Calculated density of states near the Fermi level and outward shift of the neighbours of point defects in crystals that contain copper

The following table gathers calculated values of the density of states near the Fermi level and outward shift of the neighbours for 11 point defects in crystals that contain copper. All of them come from PBEsol calculations carried out in the unnamed plane-wave code.

| crystal | crystal structure | defect | DOS within 0.4 eV of the Fermi level (states/eV per atom) | mean outward shift of neighbours (Å) |
|---|---|---|---|---|
| BaCuAs | P6_3/mmc | As-on-Cu antisite, cell of 24 atoms | 0.2 | 0.228 |
| AlCu | C2/m | Al vacancy (next to 3 Al and 8 Cu), cell of 29 atoms | 0.2 | -0.039 |
| Ba2Cu3O5 | Cmmm | O vacancy (site 3 of 3), cell of 49 atoms | 0.3 | 0.062 |
| Cu2AgSn | Cmcm | Ag-on-Cu antisite, cell of 32 atoms | 0.3 | 0.040 |
| Cu2SiTe3 | Imm2 | Si-on-Te antisite (next to 2 Cu and 2 Si), cell of 30 atoms | 0.3 | -0.236 |
| Cu3Ge | P6_3/mmc | Cu-on-Ge antisite, cell of 24 atoms | 0.3 | -0.025 |
| Ni2Cu3AgSn2 | Pm | Sn-on-Ni antisite (site 2 of 2), cell of 32 atoms | 0.4 | 0.100 |
| AlNiCu2 | F-43m | Ni vacancy, cell of 31 atoms | 0.4 | -0.082 |
| LaCu7O12 | Im-3 | O vacancy, cell of 39 atoms | 0.5 | 0.035 |
| La2CoCuO6 | R-3 | Co-on-Cu antisite, cell of 40 atoms | 0.6 | -0.055 |
| CoCuSn2 | P-3m1 | Sn-on-Cu antisite, cell of 36 atoms | 0.6 | 0.128 |

Knowing the outward shift of the neighbours of a crystal here tells us little about its density of states near the Fermi level, since the two do not appear to be related in any clear way. The outward shift of the neighbours is largest for the As-on-Cu antisite in BaCuAs (0.228 Å) and smallest for the Si-on-Te antisite in Cu2SiTe3 (-0.236 Å).